### Band gaps in crystals of space group Fm-3m that contain fluorine, computed values

Calculated values only: band gaps of 6 crystals of space group Fm-3m that contain fluorine, obtained with VASP 6.6.1 at the AM05 level. Before these calculations, all structures had been relaxed using PBEsol. The column for mean atomic mass is taken from the formula of each crystal.

```json
[
  {"crystal": "Zr3PbO4F6", "mean atomic mass (u)": 47.06, "band gap (eV)": 2.81},
  {"crystal": "K3GaF6", "mean atomic mass (u)": 30.10, "band gap (eV)": 6.05},
  {"crystal": "K3CoF6", "mean atomic mass (u)": 29.02, "band gap (eV)": 0.00},
  {"crystal": "K3FeF6", "mean atomic mass (u)": 28.71, "band gap (eV)": 1.40},
  {"crystal": "K3CrF6", "mean atomic mass (u)": 28.33, "band gap (eV)": 2.22},
  {"crystal": "K3ScF6", "mean atomic mass (u)": 27.62, "band gap (eV)": 6.51}
]
```

Of all entries, K3ScF6 has the largest band gap (6.51 eV) and K3CoF6 the smallest (0.00 eV). The band gap and the mean atomic mass do not follow each other in any clear way here.